**The effective hole mass, Debye temperature, Poisson's ratio and refractive index of crystals that contain magnesium**

In this example, VASP 6.6.1 and PBEsol were used to calculate the effective hole mass, Debye temperature, Poisson's ratio and refractive index for 16 crystals that contain magnesium, and the results are collected in the table below.

| crystal | hole mass (mₑ) | elastic Debye temperature (K) | Poisson's ratio | long-wavelength refractive index |
|---|---|---|---|---|
| CsKMg2F6 (Fm-3m) | 1.13 | 456 | 0.2468 | 1.52 |
| MgSiO3 (R32) | 2.70 | 933 | 0.2508 | 1.81 |
| Sr2MgS3 (P-3m1) | 0.48 | 358 | 0.2629 | 2.29 |
| Mg6Se5S (P-62m) | 0.43 | 371 | 0.2674 | 2.55 |
| MgBe3Te4 (P-43m) | 0.33 | 270 | 0.2853 | 2.66 |
| Mg3SiGe2P3N3 (P31m) | 0.35 | 471 | 0.2891 | 2.80 |
| MgSc4ZnO8 (F-43m) | 1.05 | 634 | 0.2939 | 2.07 |
| Mg2AlGa3O8 (R-3m) | 1.41 | 636 | 0.3012 | 1.88 |
| Mg3AsP (P3m1) | 0.23 | 368 | 0.3067 | 3.18 |
| MgZn2Se3 (Imm2) | 0.30 | 256 | 0.3309 | 2.52 |
| SrCaMg2O8 (P-1) | 1.35 | 476 | 0.3451 | 1.82 |
| Mg2AlCuSe4 (I-42m) | 0.60 | 258 | 0.3491 | 2.50 |
| Mg3CdS4 (P-43m) | 0.58 | 298 | 0.3615 | 2.14 |
| Mg2TeSe (Cm) | 0.54 | 202 | 0.3624 | 2.29 |
| MgCd3SeS3 (R3m) | 0.37 | 223 | 0.3679 | 2.43 |
| Mg3CdO4 (Amm2) | 1.24 | 394 | 0.3725 | 1.87 |

A quick scan shows that the refractive index ranges from 1.52 for CsKMg2F6 up to 3.18 for Mg3AsP. One trend stands out: when the effective hole mass is larger, the refractive index is in most cases lower.

Exceptions do occur, such as Mg2AlGa3O8 compared with CsKMg2F6. With 1.41 mₑ against 1.13 mₑ, Mg2AlGa3O8 has the larger effective hole mass, but its refractive index (1.88) is higher than that of CsKMg2F6 (1.52). Likewise, comparing Mg2AlCuSe4 and Sr2MgS3 shows that the tendency does not always hold. The effective hole mass is larger for Mg2AlCuSe4 (0.60 mₑ) than for Sr2MgS3 (0.48 mₑ), but the refractive index is higher for Mg2AlCuSe4 (2.50) than for Sr2MgS3 (2.29). Here is another way to group the data. Taking only the 5 crystals that contain oxygen, the mean refractive index is 1.89. All the others give 2.44.